## The density of states near the Fermi level, change in volume per atom and distance to the site's neighbours of mercury-doped crystals that contain arsenic

Using the unnamed code at the PBEsol level, we calculated the density of states near the Fermi level, change in volume per atom and distance to the site's neighbours of 7 mercury-doped crystals that contain arsenic. The table summarizes the results.

| crystal | crystal structure | defect | DOS within 0.4 eV of the Fermi level (states/eV per atom) | change in volume (%) | mean distance to neighbours (Å) |
|---|---|---|---|---|---|
| In5As3N2 | R3m | Hg-doped, cell of 30 atoms | 0.161 | 0.0 | 2.5412 |
| In2AsN | R3m | Hg-doped, cell of 28 atoms | 0.182 | -0.1 | 2.4452 |
| Cu3AsS4 | Pmn2_1 | Hg-doped, cell of 32 atoms | 0.288 | 3.3 | 2.5332 |
| AlAs | rock salt | Hg-doped, cell of 32 atoms | 0.400 | 1.6 | 2.7370 |
| Ga3AlAs4 | Pm-3m | Hg-doped, cell of 32 atoms | 0.501 | 1.4 | 2.7704 |
| InMo6As | Pm-3 | Hg-doped, cell of 32 atoms | 0.524 | 0.0 | 2.7998 |
| InAs | rock salt | Hg-doped, cell of 32 atoms | 0.532 | 0.0 | 2.8421 |

With 0.532 states/eV per atom, Hg-doped InAs shows the highest density of states near the Fermi level. Hg-doped In5As3N2 shows the lowest, with 0.161 states/eV per atom. Crystals with a larger distance to the site's neighbours tend to have a higher density of states near the Fermi level as well. Hg-doped In5As3N2 departs from this trend: its distance to the site's neighbours of 2.5412 Å exceeds the 2.4452 Å of Hg-doped In2AsN, yet its density of states near the Fermi level of 0.161 states/eV per atom is lower than the 0.182 states/eV per atom of Hg-doped In2AsN.